Calculated band gap, density, lattice parameter c and volume per atom of crystals of space group P31m

For 7 crystals of space group P31m, the table gives band gap, density, lattice parameter c and volume per atom as calculated with WC in SIESTA 5.4.2.

| crystal | band gap (eV) | density (g/cm³) | c (Å) | volume per atom (Å³) |
|---|---|---|---|---|
| MgZn2Si3N6 | 1.0 | 4.2 | 5.257 | 10.643 |
| AlGa3In2N6 | 1.2 | 6.0 | 5.358 | 12.662 |
| LiAl3Ag2Te6 | 0.2 | 5.5 | 7.518 | 26.728 |
| Zn6Te3Se2S | 0.6 | 5.4 | 6.703 | 24.537 |
| Al5GaN6 | 3.8 | 3.7 | 5.046 | 10.715 |
| In6SbAs2P3 | 0.0 | 5.2 | 7.059 | 28.118 |
| ScIn5N6 | 0.7 | 6.2 | 5.694 | 15.575 |

As a rule, a larger band gap goes with a smaller lattice parameter c in this table. Compare AlGa3In2N6 with MgZn2Si3N6: AlGa3In2N6 has the larger band gap, 1.2 eV against 1.0 eV, and still its lattice parameter c (5.358 Å) is larger than that of MgZn2Si3N6 (5.257 Å). The 4 crystals that contain nitrogen have a mean lattice parameter c of 5.339 Å, the others one of 7.093 Å.